## Mean nearest-neighbour distance, maximum zone-centre phonon frequency without LO shift and density of states near the Fermi level for a set of crystals that contain zirconium

Calculations with PBEsol in SIESTA provide the mean nearest-neighbour distance, maximum zone-centre phonon frequency without LO shift and density of states near the Fermi level of the 14 crystals that contain zirconium shown in the table below.

```
crystal    structure  mean nearest-neighbour distance (Å)  max. phonon at Γ, no LO shift (cm⁻¹)  DOS within 0.2 eV of the Fermi level (states/eV per atom)
RbZrBr3     P6_3/mmc                                2.927                                   223                                                        0.5
Zr6Ga2Ag       P-62m                                2.849                                   228                                                        1.0
Zr6Ga2Pt       P-62m                                2.819                                   217                                                        1.0
ZrRu       CsCl type                                2.802                                   192                                                        0.3
La3ZrO         Pm-3m                                2.716                                   346                                                        1.0
ZrAl2           Fddd                                2.692                                   348                                                        0.8
Zr3Se         P6_322                                2.577                                   311                                                        0.7
ZrSnS4          Cmmm                                2.524                                   383                                                        0.1
Zr2TeC      P6_3/mmc                                2.498                                   531                                                        0.2
ZrHfC2        P4/mmm                                2.322                                   568                                                        0.1
Ba2ZrTaO6     P4/mmm                                2.216                                   659                                                        0.2
ZrTiN2        P4/mmm                                2.202                                   587                                                        0.4
ZrHfTi2N4       Pmmm                                2.185                                   626                                                        0.4
Ca2ZrTaO6     P4/mmm                                2.169                                   766                                                        0.2
```

Within this set, the highest maximum zone-centre phonon frequency without LO shift belongs to Ca2ZrTaO6 (766 cm⁻¹), while the lowest maximum zone-centre phonon frequency without LO shift is found for ZrRu (192 cm⁻¹). A higher maximum zone-centre phonon frequency without LO shift is, for the most part, accompanied by a smaller mean nearest-neighbour distance. One departure concerns RbZrBr3 and ZrRu. With a maximum zone-centre phonon frequency without LO shift of 223 cm⁻¹, RbZrBr3 exceeds ZrRu (192 cm⁻¹), while its mean nearest-neighbour distance, at 2.927 Å, is larger than that of ZrRu, at 2.802 Å. A mean maximum zone-centre phonon frequency without LO shift of 590 cm⁻¹ is found for the 3 crystals that contain oxygen, as against 383 cm⁻¹ for the rest of the table.